Mean nearest-neighbour distance, formation energy and density for a set of crystals of three elements

The table below lists the mean nearest-neighbour distance, formation energy and density of 16 crystals of three elements, calculated with PBEsol in VASP 6.6.1. The mean atomic mass is derived from the formula alone and does not come from the calculations.

| crystal | mean nearest-neighbour distance (Å) | formation energy (eV/atom) | density (g/cm³) | mean atomic mass (u) |
|---|---|---|---|---|
| AlGaH6 (Imma) | 1.7302 | 0.101 | 1.80 | 12.8 |
| GaC2N (Pmm2) | 1.6729 | 0.621 | 5.39 | 26.9 |
| Ge2CO6 (C222) | 1.5410 | -1.343 | 3.57 | 28.1 |
| MgZn2O3 (Cm) | 1.9698 | -1.900 | 4.74 | 33.8 |
| NbCoO4 (C2/m) | 1.8433 | -2.054 | 5.15 | 36.0 |
| Al6Cu2Ru (Cmcm) | 2.4971 | -0.211 | 4.46 | 43.3 |
| Na3W4O12 (Im-3m) | 2.0538 | -2.235 | 7.18 | 52.4 |
| CuPbH3 (cubic perovskite) | 2.0061 | 0.316 | 8.94 | 54.8 |
| MnFeNi2 (P-6m2) | 2.4372 | 0.035 | 9.06 | 57.0 |
| Zn4TeS3 (Cm) | 2.3621 | -0.652 | 4.73 | 60.7 |
| CoPdSi (Pm) | 2.3147 | -0.562 | 8.75 | 64.5 |
| Cd3SO2 (P-3m1) | 2.4368 | -0.823 | 7.35 | 66.9 |
| ScAgGe (P-62m) | 2.6817 | -0.635 | 6.99 | 75.2 |
| MgMnSb2 (P4/nmm) | 2.8394 | -0.023 | 6.21 | 80.7 |
| Cd3TeSe2 (P2/m) | 2.8347 | -0.377 | 7.17 | 103.8 |
| SnPb3Te4 (R3m) | 3.1839 | -0.350 | 7.90 | 156.3 |

GaC2N shows the highest formation energy, 0.621 eV/atom, whereas Na3W4O12 shows the lowest, -2.235 eV/atom. No clear relation between the formation energy and the density is apparent in this table. For the 5 entries that contain oxygen, the formation energy averages -1.671 eV/atom. The remaining entries average -0.158 eV/atom.